# Results for sheets that contain selenium: mean nearest-neighbour distance and electron affinity

The mean nearest-neighbour distance and electron affinity shown here for 13 sheets that contain selenium come from PBE calculations run in VASP 6.6.1.

| crystal | mean nearest-neighbour distance (Å) | electron affinity (eV) |
|---|---|---|
| ZrHf2TeSe5 | 2.702 | 4.950 |
| GeAsSe | 2.425 | 3.899 |
| ZrHf2TeSe2S3 | 2.613 | 4.975 |
| Bi2Sb2Se5S | 2.851 | 5.050 |
| HfSe2 | 2.685 | 4.936 |
| Sn3TeSe3S2 | 2.689 | 5.298 |
| In6TeSe3S2 | 2.644 | 4.520 |
| Hf2TiSe3S3 | 2.522 | 5.270 |
| ZrHfSe4 | 2.688 | 5.082 |
| PtPbSe4 | 2.589 | 5.279 |
| In2TeSe | 2.779 | 3.827 |
| TiSnTeSe2S | 2.572 | 5.524 |
| VTeSe | 2.574 | 5.039 |

The electron affinity ranges from 3.827 eV for In2TeSe up to 5.524 eV for TiSnTeSe2S. Knowing the mean nearest-neighbour distance of a crystal here doesn't tell you much about its electron affinity.